Calculated change in volume per atom and distance to the site's neighbours for point defects in crystals that contain tantalum

The table below lists the change in volume per atom and distance to the site's neighbours of 8 point defects in crystals that contain tantalum, calculated with EAM in LAMMPS 22 Jul 2025.

```
crystal  crystal structure                      defect  change in volume (%)  mean distance to neighbours (Å)
TaAl3           Cu3Au type  Au-doped, cell of 32 atoms                 3.201                             2.91
Ta2WMo2               I4mm                      10% Pb                 2.985                             2.90
Ta                     bcc                    3.12% Zr                 0.697                             2.91
TaMo4                 I4/m  Zr-doped, cell of 25 atoms                 0.570                             2.78
Ta2Ni               I4/mcm                      25% Co                 0.477                             2.60
TaNi5                F-43m  Fe-doped, cell of 24 atoms                 0.159                             2.76
TaWMo2                Cmm2                      25% Ti                −0.148                             2.78
TaW                   Cmmm                    12.5% Fe                −1.668                             2.73
```

On the whole, crystals with a larger distance to the site's neighbours also tend to have a larger change in volume per atom, although the trend is not without exceptions. The tendency does not hold for TaWMo2 with 25% Ti and Ta2Ni with 25% Co. With a larger distance to the site's neighbours (2.78 Å against 2.60 Å), TaWMo2 with 25% Ti still has a smaller change in volume per atom (−0.148 % against 0.477 %). With 2.90 Å and 2.91 Å, Ta2WMo2 with 10% Pb and Ta with 3.12% Zr hardly differ in distance to the site's neighbours, and yet the change in volume per atom of Ta2WMo2 with 10% Pb, 2.985 %, is clearly distinct from that of Ta with 3.12% Zr, 0.697 %.